# Computed change in volume per atom and maximum atomic spin moment: lead-doped crystals

Listed below are 11 lead-doped crystals together with their change in volume per atom and maximum atomic spin moment. All values were calculated with PBE using the unnamed plane-wave code.

```
crystal     crystal structure                                                              defect  change in volume (%)  max. spin moment of an atom (μB)
ScB3O6                     C2                                          Pb-doped, cell of 40 atoms                   4.0                              0.15
AlInP2                  P-4m2                                          Pb-doped, cell of 32 atoms                   1.4                              0.09
CrAgSe2                   R3m  Pb-doped, +1% biaxial strain in the (0001) plane, cell of 28 atoms                   3.1                              3.02
AlGa3O6                    Cm                                          Pb-doped, cell of 30 atoms                   5.1                              0.17
TiTaO4                 I4_1md                                          Pb-doped, cell of 36 atoms                   4.3                              0.56
AlFe2BiO6                  R3                                          Pb-doped, cell of 40 atoms                  -0.3                              3.51
NaLiCr2O4                 P-1                                          Pb-doped, cell of 32 atoms                   7.1                              2.38
MnP4                      P-1                                          Pb-doped, cell of 30 atoms                   4.0                              0.25
MnFeNiPt                 Pmm2                                          Pb-doped, cell of 32 atoms                   1.8                              3.42
K2Al2Sb2O7              P-3m1                                          Pb-doped, cell of 26 atoms                   1.6                              0.17
ScGaIn2O6                  R3                                          Pb-doped, cell of 40 atoms                   3.5                              0.12
```

When the maximum atomic spin moment and the change in volume per atom are compared across the table, no consistent relation is found. The change in volume per atom of Pb-doped NaLiCr2O4, 7.1 %, is the largest value in the table. At the other end, -0.3 % is obtained for Pb-doped AlFe2BiO6.